Crystals that contain oxygen compared by electronic permittivity and elastic constant C33

The electronic permittivity and elastic constant C33 shown here were calculated for 11 crystals that contain oxygen with the unnamed code at the PBEsol level. Calculations of this kind do not show whether all of these crystals can be made. Some exist only on paper.

| crystal | electronic relative permittivity | C33 (GPa) |
|---|---|---|
| Ba3BPO3 (P6_3/mmc) | 5.255 | 59 |
| Ba3TiSn2O9 (P-3m1) | 5.160 | 298 |
| Ba3ZrSn2O9 (P-3m1) | 4.715 | 276 |
| AlIn3O6 (R3) | 4.648 | 240 |
| ZrGeO4 (I4_1/amd) | 4.541 | 436 |
| Sr3V2O8 (R-3m) | 3.913 | 214 |
| Sr4CaO5 (I4/m) | 3.872 | 188 |
| LiYO2 (P6_3/mmc) | 3.472 | 223 |
| Al2O3 (R-3c) | 3.283 | 466 |
| K3NaTe2O8 (P-3m1) | 2.776 | 76 |
| K3NaSe2O8 (P-3m1) | 2.558 | 70 |

No crystal in the table exceeds the electronic permittivity of Ba3BPO3, 5.255, and none falls below that of K3NaSe2O8, 2.558. No consistent trend connects the electronic permittivities to the elastic constants C33 in this set. Splitting the table by whether the crystals contain barium gives a mean electronic permittivity of 5.043 for those 3 and 3.633 for the others.